Computed density of states near the Fermi level, minimum optical phonon frequency and formation energy for crystals that contain copper

The table lists density of states near the Fermi level, minimum optical phonon frequency and formation energy for 7 crystals that contain copper, calculated with PBE in VASP 6.6.1.

```json
[
  {"crystal": "CoCu", "structure": "WC type", "DOS within 0.2 eV of the Fermi level (states/eV per atom)": 0.986, "min. optical phonon at Γ (cm⁻¹)": 115, "formation energy (eV/atom)": 0.15},
  {"crystal": "TiTaCu2", "structure": "Heusler", "DOS within 0.2 eV of the Fermi level (states/eV per atom)": 1.161, "min. optical phonon at Γ (cm⁻¹)": 124, "formation energy (eV/atom)": 0.09},
  {"crystal": "ZnGaCu2", "structure": "P4/mmm", "DOS within 0.2 eV of the Fermi level (states/eV per atom)": 0.253, "min. optical phonon at Γ (cm⁻¹)": 92, "formation energy (eV/atom)": -0.06},
  {"crystal": "Al2CuAg", "structure": "Imm2", "DOS within 0.2 eV of the Fermi level (states/eV per atom)": 0.256, "min. optical phonon at Γ (cm⁻¹)": 89, "formation energy (eV/atom)": -0.06},
  {"crystal": "AlNiCu2", "structure": "P3m1", "DOS within 0.2 eV of the Fermi level (states/eV per atom)": 0.468, "min. optical phonon at Γ (cm⁻¹)": 92, "formation energy (eV/atom)": -0.12},
  {"crystal": "CuS", "structure": "P4_2/mmc", "DOS within 0.2 eV of the Fermi level (states/eV per atom)": 0.398, "min. optical phonon at Γ (cm⁻¹)": 121, "formation energy (eV/atom)": -0.14},
  {"crystal": "Cu2PF", "structure": "P-4m2", "DOS within 0.2 eV of the Fermi level (states/eV per atom)": 0.282, "min. optical phonon at Γ (cm⁻¹)": -37, "formation energy (eV/atom)": -0.46}
]
```

Density of states near the Fermi level and minimum optical phonon frequency tend to rise together: where density of states near the Fermi level is higher, minimum optical phonon frequency is usually higher. Compare Cu2PF and ZnGaCu2: density of states near the Fermi level is 0.282 states/eV per atom and 0.253 states/eV per atom, minimum optical phonon frequency is -37 cm⁻¹ and 92 cm⁻¹. So Cu2PF has the higher density of states near the Fermi level but the lower minimum optical phonon frequency. Minimum optical phonon frequency is highest for TiTaCu2, at 124 cm⁻¹, and lowest for Cu2PF, at -37 cm⁻¹. A minus sign in the phonon frequency column denotes an imaginary frequency, which indicates that the structure is not stable in its current form.